The table lists maximum gap near the Fermi level and maximum atomic spin moment for 8 point defects in crystals that contain oxygen. All values were calculated with revPBE in SIESTA. The crystal structures were relaxed beforehand with PBE, a different method.

| crystal | crystal structure | defect | max. gap near the Fermi level (eV) | max. spin moment of an atom (μB) |
|---|---|---|---|---|
| Y2Si2O7 | C2/m | Si vacancy, cell of 32 atoms | 4.0 | 0.997 |
| Li2TaNbO6 | R3 | Nb vacancy, cell of 39 atoms | 2.0 | 0.945 |
| NbVO5 | Cm | O vacancy (next to 2 Nb and 1 V), cell of 27 atoms | 1.6 | 0.896 |
| KO | P-62m | N-doped, cell of 36 atoms | 0.9 | 0.606 |
| BaTiO3 | P4mm | Ti vacancy, cell of 29 atoms | 2.4 | 0.528 |
| GaInO3 | R-3 | Ga vacancy, cell of 39 atoms | 1.3 | 0.480 |
| Ba2TiO4 | I4/mmm | H interstitial, cell of 36 atoms | 0.9 | 0.354 |
| Li2IrReO6 | R-3 | Li vacancy, cell of 39 atoms | 0.2 | 0.233 |

The maximum gap near the Fermi level is largest for the Si vacancy in Y2Si2O7 (4.0 eV) and smallest for the Li vacancy in Li2IrReO6 (0.2 eV). A larger maximum atomic spin moment mostly goes with a larger maximum gap near the Fermi level. Compare the O vacancy in NbVO5 and the Ti vacancy in BaTiO3. For the O vacancy in NbVO5, the maximum atomic spin moment is 0.896 μB, for the Ti vacancy in BaTiO3 it is 0.528 μB. So the maximum atomic spin moment of the O vacancy in NbVO5 is larger. But the maximum gap near the Fermi level of the O vacancy in NbVO5, 1.6 eV, is smaller than that of the Ti vacancy in BaTiO3, 2.4 eV.